In the following table I have gathered the bulk modulus, minimum optical phonon frequency, Poisson's ratio and Debye temperature of 10 crystals that contain gallium, which were obtained from SevenNet-0 calculations carried out in SevenNet.

\begin{tabular}{lrrrrr}
\hline
crystal & structure & bulk modulus (GPa) & min. optical phonon at Γ (cm⁻¹) & Poisson's ratio & elastic Debye temperature (K) \\
\hline
LiGa2 & P6/mmm & 41.0 & 68.5 & 0.392 & 184.70 \\
AlGa3Bi2As2 & Cm & 42.0 & 39.6 & 0.336 & 177.60 \\
Al3Ga2P4N & Cm & 89.2 & 86.8 & 0.326 & 416.93 \\
AlGaSbAs & R3m & 49.1 & 60.4 & 0.320 & 234.89 \\
AlGaSbP & Pmm2 & 59.5 & 82.4 & 0.338 & 260.98 \\
GaIn2Cu3Se6 & P-4m2 & 51.9 & 31.3 & 0.358 & 199.01 \\
GaInSb2 & P3m1 & 35.8 & 41.3 & 0.343 & 159.30 \\
AlGa5Sb5P & Cm & 44.9 & 47.7 & 0.326 & 206.86 \\
Ga5Sb2AsP2 & Cm & 53.9 & 48.4 & 0.321 & 241.82 \\
V4GaTe8 & F-43m & 13.8 & 60.0 & 0.182 & 147.64 \\
\hline
\end{tabular}

Of all the crystals in the table, LiGa2 has the highest Poisson's ratio at 0.392, while V4GaTe8 has the lowest Poisson's ratio at 0.182. Knowing the minimum optical phonon frequency of a crystal in this table does not give a clear indication of its Poisson's ratio. In terms of minimum optical phonon frequency, AlGaSbAs and V4GaTe8 are almost the same (60.4 cm⁻¹ against 60.0 cm⁻¹), whereas their Poisson's ratio is clearly different (0.320 against 0.182).